### Transverse speed of sound, density, formation energy and Young's modulus for a set of crystals that contain hafnium

Here are 7 crystals that contain hafnium with their transverse speed of sound, density, formation energy and Young's modulus, all calculated with SevenNet-0 in SevenNet.

```json
[
  {"crystal": "Hf2N2O (I4/mmm)", "transverse speed of sound (km/s)": 1.855, "density (g/cm³)": 7.645, "formation energy (eV/atom)": -2.2249, "Young's modulus (GPa)": 74},
  {"crystal": "HfAg3 (Cu3Au type)", "transverse speed of sound (km/s)": 1.579, "density (g/cm³)": 11.199, "formation energy (eV/atom)": 0.0189, "Young's modulus (GPa)": 77},
  {"crystal": "HfTiMo2Si8 (P2)", "transverse speed of sound (km/s)": 2.927, "density (g/cm³)": 6.162, "formation energy (eV/atom)": -0.5376, "Young's modulus (GPa)": 144},
  {"crystal": "Sr4HfNb3O12 (P-1)", "transverse speed of sound (km/s)": 3.085, "density (g/cm³)": 6.087, "formation energy (eV/atom)": -2.9331, "Young's modulus (GPa)": 155},
  {"crystal": "HfVIr6 (Fm-3m)", "transverse speed of sound (km/s)": 1.962, "density (g/cm³)": 19.222, "formation energy (eV/atom)": -0.5872, "Young's modulus (GPa)": 205},
  {"crystal": "HfTiN2 (P-3m1)", "transverse speed of sound (km/s)": 3.465, "density (g/cm³)": 9.862, "formation energy (eV/atom)": -1.7106, "Young's modulus (GPa)": 311},
  {"crystal": "HfMo3N4 (P2/m)", "transverse speed of sound (km/s)": 3.499, "density (g/cm³)": 10.378, "formation energy (eV/atom)": -0.7182, "Young's modulus (GPa)": 338}
]
```

As a rule, though not a strict one, a crystal with a higher Young's modulus also has a higher transverse speed of sound. HfAg3 and Hf2N2O go against this: HfAg3 has the higher Young's modulus (77 GPa against 74 GPa), yet its transverse speed of sound is lower, 1.579 km/s against 1.855 km/s. Of all the crystals here, HfMo3N4 comes out with the highest Young's modulus (338 GPa), while Hf2N2O has the lowest (74 GPa).